For 15 crystals that contain palladium, maximum zone-centre phonon frequency without LO shift, minimum optical phonon frequency and elastic constant C44 were calculated with PET-MAD-S 1.6, using UPET.

```
crystal               max. phonon at Γ, no LO shift (cm⁻¹)  min. optical phonon at Γ (cm⁻¹)  C44 (GPa)
AlCuAgPd (F-43m)                                    249.66                           133.32      81.49
TiInAgPd (F-43m)                                    223.45                           127.87      78.09
Al3GaPd4 (R3)                                       320.42                           111.97      63.09
LiCdPdSn (F-43m)                                    310.46                           119.50      53.97
ZnAl4Pd (R-3m)                                      303.07                            94.59      51.44
Hf2ZnPd (Heusler)                                   157.66                            54.09      34.96
CuPd2Bi (P-6m2)                                     202.10                           111.52      34.68
SrPdP (P6_3/mmc)                                    283.15                            70.77      32.14
YPdGe (half-Heusler)                                178.86                           129.97      27.59
La2Ga4Pd3Ir (P4mm)                                  206.70                            32.77      24.56
Ag3Pd3Sn2 (R3m)                                     159.46                            45.37      20.80
AgPdSnSb (P3m1)                                     188.82                            58.44      18.03
CaPdBr6 (R-3)                                       241.88                            59.36      14.76
AgAuPdSn2 (P3m1)                                    164.29                            36.31       4.35
Pd2NCl (P4_2)                                       795.48                            25.87       1.50
```

Of all crystals here, AlCuAgPd has the highest elastic constant C44 and Pd2NCl the lowest. Crystals with a higher minimum optical phonon frequency mostly have a higher elastic constant C44 as well.

Compare YPdGe and ZnAl4Pd: the minimum optical phonon frequency is higher for YPdGe (129.97 cm⁻¹, against 94.59 cm⁻¹), but the elastic constant C44 is lower (27.59 GPa, against 51.44 GPa). The minimum optical phonon frequency barely separates TiInAgPd from YPdGe (127.87 cm⁻¹, 129.97 cm⁻¹). The elastic constant C44 does: 78.09 GPa for TiInAgPd, 27.59 GPa for YPdGe. Split by whether they contain aluminium, the crystals give mean elastic constant C44 values of 65.34 GPa (3 crystals) and 28.79 GPa (the rest).